Crystals of two elements, calculated elastic constant C33, Grüneisen parameter and elastic constant C13

Logged here are 8 crystals of two elements with their elastic constant C33, Grüneisen parameter and elastic constant C13, computed at the PBE level using VASP 6.6.1.

| crystal | structure | C33 (GPa) | Grüneisen parameter at 300 K | C13 (GPa) |
|---|---|---|---|---|
| PdS | P4_2/mmc | 217.05 | 0.79 | 92.90 |
| BAs | wurtzite | 356.64 | 0.82 | 23.43 |
| BN | wurtzite | 1014.13 | 0.86 | 58.45 |
| PdO | P4_2/mmc | 305.38 | 1.18 | 141.61 |
| ZrB2 | P6/mmm | 433.35 | 1.36 | 120.63 |
| HfH2 | I4/mmm | 176.77 | 1.38 | 117.47 |
| HfB2 | P6/mmm | 453.85 | 1.40 | 124.58 |
| VB2 | P6/mmm | 482.73 | 1.50 | 125.32 |

On the whole, crystals with a higher elastic constant C13 also have a larger Grüneisen parameter. The tendency is not without exceptions. It does not hold for PdO against HfH2: elastic constant C13 141.61 GPa against 117.47 GPa, but Grüneisen parameter 1.18 against 1.38, so the Grüneisen parameter of PdO is smaller. For Grüneisen parameter, the extremes are VB2 at 1.50 and PdS at 0.79, the former being the largest and the latter the smallest in the set.